Calculated lattice parameter a, shear modulus and density for 10 crystals of space group P-6m2 that contain nitrogen. Method PBEsol, program VASP 6.6.1.

```
crystal	a (Å)	shear modulus (GPa)	density (g/cm³)
TiW2CN2	2.8687	269.89	12.67
Mn3N	2.5560	214.41	8.29
TiNb2N3	2.9165	200.86	7.42
HfV5N6	2.8113	199.17	8.11
NbMoN2	2.8909	156.70	8.77
NbVCN	3.5253	102.29	6.19
Ti2BrN	3.0672	98.67	5.98
Zr4AlSiN2	3.2184	97.47	5.96
Sc5AlN6	3.6527	72.91	3.66
Y5GaN6	3.9386	43.74	5.18
```

In most rows a higher density goes with a higher shear modulus. NbMoN2 vs TiNb2N3: the density of NbMoN2 is higher (8.77 g/cm³ vs 7.42 g/cm³), its shear modulus lower (156.70 GPa vs 200.86 GPa). Contrary to the trend. TiW2CN2 has the highest shear modulus in the table, 269.89 GPa. Y5GaN6 has the lowest, 43.74 GPa.

Caveat: some of these crystals exist only on paper, and calculations of this kind do not show which of them can be made.